We calculate the formation energy, mean nearest-neighbour distance and band gap of 9 crystals of space group I-42m that contain silicon with LDA, running VASP, and collect the results in this table. The calculations do not produce the mean atomic mass. We compute it from the formula.

```
crystal,formation energy (eV/atom),mean nearest-neighbour distance (Å),band gap (eV),mean atomic mass (u)
Au2HgSiTe4,-0.0126,2.6201,0.000,142
Co4PtRuSi6,-0.4116,2.2977,0.000,58
PtIr4RuSi6,-0.3433,2.4447,0.000,103
Ni4PtRuSi6,-0.3571,2.3058,0.000,58
Pd4PtRuSi6,-0.2189,2.4281,0.000,74
Mn2SiO4,-1.9992,1.7450,0.790,29
ZnCu2SiS4,-0.6745,2.1912,1.329,44
Zn2SiO4,-2.3297,1.7226,2.720,32
Cu2SiO4,-1.6847,1.7214,0.000,31
```

- Cu2SiO4 shows the smallest mean nearest-neighbour distance (1.7214 Å), while Au2HgSiTe4 shows the largest (2.6201 Å).
- A higher mean atomic mass generally goes with a larger mean nearest-neighbour distance in this table.
- The tendency does not hold for Zn2SiO4 and Mn2SiO4. Although Zn2SiO4 has a higher mean atomic mass (32 u, against 29 u for Mn2SiO4), its mean nearest-neighbour distance of 1.7226 Å is smaller than the 1.7450 Å of Mn2SiO4.

The band gaps here come from LDA, which usually gives smaller values than measurements do.